The following table contains the density, band gap and volume per atom of 7 crystals of space group I-4m2 that contain tellurium. None of the values are measured. They were obtained from calculations with PBE+D3(BJ) in CP2K. Unlike the other columns, the mean atomic mass is not calculated but is fixed by the chemical formula.

<table>
<tr><th>crystal</th><th>mean atomic mass (u)</th><th>density (g/cm³)</th><th>band gap (eV)</th><th>volume per atom (Å³)</th></tr>
<tr><td>Mg5TeSe2S2</td><td>47.1</td><td>3.0</td><td>1.831</td><td>26.2</td></tr>
<tr><td>Zn5TeSe2S2</td><td>67.7</td><td>5.0</td><td>1.085</td><td>22.5</td></tr>
<tr><td>Zn5TeSe4</td><td>77.0</td><td>5.3</td><td>1.016</td><td>24.0</td></tr>
<tr><td>Cd5TeSe2S2</td><td>91.2</td><td>5.3</td><td>0.478</td><td>28.5</td></tr>
<tr><td>LaAlTe3</td><td>109.7</td><td>5.0</td><td>0.000</td><td>36.4</td></tr>
<tr><td>ZnCd2Te3</td><td>112.2</td><td>5.7</td><td>0.841</td><td>32.9</td></tr>
<tr><td>Hg5TeSe2S2</td><td>135.3</td><td>7.6</td><td>0.000</td><td>29.4</td></tr>
</table>

The largest volume per atom in the table belongs to LaAlTe3 (36.4 Å³), while Zn5TeSe2S2 has the smallest (22.5 Å³). Crystals with a larger band gap tend to have a smaller volume per atom, although the relation is not strict. Not every pair follows this rule. With 1.831 eV against 1.085 eV, Mg5TeSe2S2 has a larger band gap than Zn5TeSe2S2, but its volume per atom is larger: 26.2 Å³ compared with 22.5 Å³. The series Zn5TeSe2S2 22.5 Å³, Cd5TeSe2S2 28.5 Å³, Hg5TeSe2S2 29.4 Å³ differs only in one element, taken from successive rows of the same group, and its volume per atom increases throughout.

With PBE+D3(BJ), calculated band gaps generally fall below the measured values.